Electron affinity, band gap and ionisation energy of films that contain silicon

The table lists the electron affinity, band gap and ionisation energy of 9 films that contain silicon, calculated with PBEsol+D3(BJ) in GPAW 26.7.0. Before these calculations, the structures were relaxed with PBE.

\begin{tabular}{lrrrrr}
\hline
crystal & crystal structure & film & electron affinity (eV) & band gap (eV) & ionisation energy (eV) \\
\hline
MgSiO3(001) & C2/c & 5.0 Å & 2.62 & 3.135 & 5.8 \\
SiO2(0001) & P3\_221 & 11.0 Å & 4.73 & 3.656 & 8.4 \\
SiC(10-10) & P6\_3mc & 8.0 Å, H-capped & 2.18 & 2.718 & 4.9 \\
ZnSiN2(11-20) & R3m & 6.1 Å & 4.32 & 1.406 & 5.7 \\
SiGeO4(100) & Cmmm & 12.3 Å & 5.64 & 2.358 & 8.0 \\
Si2SO3(100) & – & 8 Å, S at the surface & 3.77 & 0.587 & 4.4 \\
SiPbC2(11-20) & R3m & 6.8 Å & 3.72 & 0.188 & 3.9 \\
SiS2(110) & I-42d & 8.0 Å & 4.43 & 2.325 & 6.8 \\
SnSiO4(010) & Cmmm & 6.5 Å & 6.04 & 1.529 & 7.6 \\
\hline
\end{tabular}

Crystals with a larger band gap tend to have a higher ionisation energy. SiC(10-10) and SnSiO4(010) are one exception to this tendency: SiC(10-10) has the larger band gap (2.718 eV against 1.529 eV), yet its ionisation energy is lower (4.9 eV against 7.6 eV). Of all entries, SiO2(0001) has the largest band gap (3.656 eV) and SiPbC2(11-20) the smallest band gap (0.188 eV).